# Volume per atom and formation energy of selected crystals of two elements

The table lists the volume per atom and formation energy of 9 crystals of two elements, calculated with MACE-MPA-0 in MACE.

<table>
<tr><th>crystal</th><th>structure</th><th>volume per atom (Å³)</th><th>formation energy (eV/atom)</th></tr>
<tr><td>YTe</td><td>NiAs type</td><td>29.780</td><td>−1.3722</td></tr>
<tr><td>RuO2</td><td>I4_1/amd</td><td>12.505</td><td>−0.9901</td></tr>
<tr><td>Ru2B3</td><td>P6_3/mmc</td><td>9.309</td><td>−0.2952</td></tr>
<tr><td>SiC</td><td>P6_3mc</td><td>10.566</td><td>−0.2766</td></tr>
<tr><td>Th2Al</td><td>I4/mcm</td><td>28.002</td><td>−0.2330</td></tr>
<tr><td>PtRu3</td><td>Pmm2</td><td>14.146</td><td>0.0433</td></tr>
<tr><td>Si9Pb</td><td>R3m</td><td>22.189</td><td>0.1391</td></tr>
<tr><td>Sn3N4</td><td>P6_3/m</td><td>17.071</td><td>0.2414</td></tr>
<tr><td>IrMo2</td><td>fluorite</td><td>17.860</td><td>0.5437</td></tr>
</table>

Across this table, the volume per atom gives no clear guide to the formation energy. Of all the entries, IrMo2 has the highest formation energy, at 0.5437 eV/atom. The lowest is that of YTe, at −1.3722 eV/atom.